Calculated band gap, ionisation energy and electron affinity for films with (110) faces

The values of band gap, ionisation energy and electron affinity shown here for 11 films with (110) faces were obtained from calculations with PBE+D4, run in CP2K.

```
crystal,crystal structure,film,band gap (eV),ionisation energy (eV),electron affinity (eV)
In5P3N2(110),–,"10 Å, N at the surface",0.19,4.773,4.59
SrCaSbI(110),P4/mmm,16.5 Å,0.25,3.436,3.18
GaP(110),zinc blende,5.8 Å,0.42,5.330,4.91
In5As2P3(110),–,"10 Å, As at the surface",0.92,4.736,3.82
Cd3Se2S(110),–,"13 Å, S at the surface",1.14,5.807,4.67
SrH2(110),fluorite,10.4 Å,1.38,3.151,1.77
CdSe(110),zinc blende,4.3 Å,1.96,5.796,3.84
RbH(110),rock salt,16.8 Å,2.36,3.114,0.75
LiH(110),rock salt,4.2 Å,2.79,4.010,1.22
KCl(110),CsCl type,8.1 Å,4.14,5.405,1.27
CaSO4(110),F-43m,6.0 Å,5.01,7.418,2.41
```

There is a general tendency for a larger band gap to go with a smaller electron affinity. The tendency does not hold for Cd3Se2S(110) and SrCaSbI(110). Although the band gap of Cd3Se2S(110) is larger (1.14 eV compared with 0.25 eV), its electron affinity of 4.67 eV is larger than the 3.18 eV of SrCaSbI(110).

Among these crystals, CaSO4(110) has the largest band gap, 5.01 eV, and In5P3N2(110) has the smallest, 0.19 eV. Among the 3 crystals that contain phosphorus, the band gap averages 0.51 eV. For the remaining crystals, the average is 2.38 eV.